# Computed mean nearest-neighbour distance, lattice parameter c and density of states near the Fermi level of crystals of the NiAs type

This table lists the mean nearest-neighbour distance, lattice parameter c and density of states near the Fermi level of 13 crystals of the NiAs type. All values were calculated with rev-vdW-DF2 in CP2K.

```
crystal,mean nearest-neighbour distance (Å),c (Å),DOS within 0.2 eV of the Fermi level (states/eV per atom)
InSn,3.148,6.4908,0.52
PtBi,2.855,5.5614,0.49
PdPb,2.848,5.6052,0.54
PtPb,2.843,5.5587,0.52
AlAg,2.820,8.9628,0.30
IrPb,2.815,5.5743,0.89
GaSe,2.788,6.7852,0.30
PtSn,2.781,5.5219,0.40
HfP,2.636,6.3878,0.52
AlRu,2.580,7.9274,0.70
AlRh,2.576,7.8477,0.71
HfN,2.288,5.6101,0.33
NbN,2.243,5.8717,0.31
```

InSn has the largest mean nearest-neighbour distance in the table, at 3.148 Å. NbN has the smallest mean nearest-neighbour distance, at 2.243 Å. Sort the crystals by the mean nearest-neighbour distance, and the lattice parameter c shows no clear pattern.